The density and lattice parameter a shown for these 11 crystals of the NiAs type are calculated values, obtained with PET-OMAD-S in UPET. Unlike the other columns, the mean atomic mass comes straight from the formula rather than from the calculations.

| crystal | density (g/cm³) | mean atomic mass (u) | a (Å) |
|---|---|---|---|
| ScN | 4.3 | 29.48 | 3.1207 |
| MgSe | 4.2 | 51.64 | 3.8261 |
| TiSe | 6.4 | 63.42 | 3.3550 |
| InN | 8.2 | 64.41 | 3.2589 |
| BeTe | 6.1 | 68.31 | 3.8180 |
| TiTe | 7.1 | 87.73 | 3.6193 |
| SnSb | 7.0 | 120.23 | 4.2063 |
| LuSe | 9.6 | 126.97 | 3.7416 |
| TlSe | 8.9 | 141.68 | 4.1092 |
| PdBi | 11.9 | 157.70 | 4.2555 |
| IrPb | 16.0 | 199.71 | 4.1367 |

The largest lattice parameter a in the table belongs to PdBi, at 4.2555 Å, and the smallest lattice parameter a to ScN, at 3.1207 Å. In most rows, mean atomic mass and lattice parameter a move together: a higher mean atomic mass usually comes with a larger lattice parameter a. One pair that goes against it is TiTe and MgSe. Although TiTe has the higher mean atomic mass, 87.73 u compared with 51.64 u, its lattice parameter a of 3.6193 Å is smaller than the 3.8261 Å of MgSe. TlSe and SnSb likewise do not follow the rule. The mean atomic mass of TlSe is 141.68 u and thus higher than that of SnSb at 120.23 u, whereas the lattice parameter a of TlSe, 4.1092 Å, is smaller than that of SnSb, 4.2063 Å.